Values of shear modulus, elastic constant C33, mean nearest-neighbour distance and maximum zone-centre phonon frequency without LO shift for crystals that contain zinc

The following 7 crystals that contain zinc are shown with shear modulus, elastic constant C33, mean nearest-neighbour distance and maximum zone-centre phonon frequency without LO shift. The calculations used PBE and were run in the unnamed code.

```
crystal     structure  shear modulus (GPa)  C33 (GPa)  mean nearest-neighbour distance (Å)  max. phonon at Γ, no LO shift (cm⁻¹)
ZnIn2SiO6       P-6m2                   18         93                                 1.92                                   953
ZnNiSe2          R-3m                   30        119                                 2.54                                   195
ScZn4InO7    P6_3/mmc                   48        213                                 2.01                                   643
LiZnFe2As2       P4mm                   51        179                                 2.42                                   397
Y2ZnPt         P4/mmm                   36        109                                 3.05                                   181
ZnS            P6_3mc                   33        132                                 2.36                                   326
TiZnTeC           R3m                   18         98                                 2.14                                   755
```

Crystals with a higher maximum zone-centre phonon frequency without LO shift mostly have a smaller mean nearest-neighbour distance. This does not hold for LiZnFe2As2 and ZnS. LiZnFe2As2 has the higher maximum zone-centre phonon frequency without LO shift of the two, 397 cm⁻¹ against 326 cm⁻¹. Its mean nearest-neighbour distance of 2.42 Å is larger than the 2.36 Å of ZnS. At 953 cm⁻¹, the maximum zone-centre phonon frequency without LO shift of ZnIn2SiO6 is the highest here. The maximum zone-centre phonon frequency without LO shift of Y2ZnPt, 181 cm⁻¹, is the lowest.